A computational survey of maximum zone-centre phonon frequency without LO shift and density of states near the Fermi level in crystals that contain tin

The table below summarises the maximum zone-centre phonon frequency without LO shift and density of states near the Fermi level of 9 crystals that contain tin. All values were obtained from LDA calculations performed in SIESTA 5.4.2.

```
crystal   structure  max. phonon at Γ, no LO shift (cm⁻¹)  DOS within 0.2 eV of the Fermi level (states/eV per atom)
SiSn          P-3m1                                   394                                                        0.3
MoSnS4        P-4m2                                   354                                                        0.8
WSnTe4        P-6m2                                   232                                                        0.4
CuAuSn2        Pmma                                   226                                                        0.3
CdSn2As2       R-3m                                   183                                                        0.3
CdSnPb         Fmmm                                   173                                                        0.4
InAuSn       I4/mmm                                   172                                                        0.4
AgSn2As2       R-3m                                   167                                                        0.4
SnS         WC type                                   145                                                        0.3
```

Of the crystals considered, SiSn has the highest maximum zone-centre phonon frequency without LO shift, at 394 cm⁻¹, whereas SnS has the lowest, at 145 cm⁻¹. The data provide no clear evidence of a correlation between the maximum zone-centre phonon frequency without LO shift and the density of states near the Fermi level.